## Computed minimum direct gap, density and formation energy of selected crystals that contain gallium

Listed are 19 crystals that contain gallium with their minimum direct gap, density and formation energy, as calculated by PBEsol in the unnamed code.

| crystal | minimum direct gap (eV) | density (g/cm³) | formation energy (eV/atom) |
|---|---|---|---|
| BaGaBO3F2 (P-62c) | 5.438 | 5.2 | −2.8496 |
| LuGaO3 (R-3c) | 3.791 | 9.1 | −2.6754 |
| YAlGa2O6 (Cm) | 2.975 | 5.1 | −2.5553 |
| TaGaO4 (P2/c) | 3.676 | 8.2 | −2.5022 |
| AlGaAu2O4 (R-3m) | 1.675 | 10.0 | −1.5710 |
| HfGaN2F (P-6m2) | 1.562 | 8.1 | −1.2309 |
| Sc3GaP4 (Cm) | 1.408 | 2.8 | −0.7356 |
| AlGaCu2S4 (I-42m) | 0.887 | 4.0 | −0.7233 |
| Al4GaP5 (I-4) | 1.932 | 2.7 | −0.5434 |
| GaSe (Pnnm) | 1.591 | 4.8 | −0.4627 |
| Al3GaInP5 (R3m) | 1.290 | 3.3 | −0.4509 |
| Al2Ga4AsP5 (Pmm2) | 1.454 | 3.8 | −0.4399 |
| Ga3AsP2 (P3m1) | 1.183 | 4.6 | −0.3691 |
| Ga2AsP (R3m) | 0.955 | 4.8 | −0.3524 |
| Al2Ga2InAs5 (Imm2) | 0.647 | 4.8 | −0.3271 |
| AlGa2In3P6 (C222) | 1.154 | 4.3 | −0.3178 |
| MgGaInSnN4 (Pm) | 0.519 | 5.8 | −0.3177 |
| Ga3In4AsP6 (Cm) | 0.733 | 4.7 | −0.2689 |
| Al2GaInSbAs3 (P1) | 0.353 | 4.8 | −0.2600 |

The largest minimum direct gap in the table is found for BaGaBO3F2 (5.438 eV), the smallest for Al2GaInSbAs3 (0.353 eV). Crystals with a larger minimum direct gap tend to have a lower formation energy, though not without exceptions. One departure from this is found for Al2Ga4AsP5 compared with AlGaCu2S4. The minimum direct gap is larger for Al2Ga4AsP5 (1.454 eV against 0.887 eV), but the formation energy is higher (−0.4399 eV/atom against −0.7233 eV/atom). If the table is divided, the 5 crystals that contain oxygen give a mean minimum direct gap of 3.511 eV, and the others give 1.119 eV.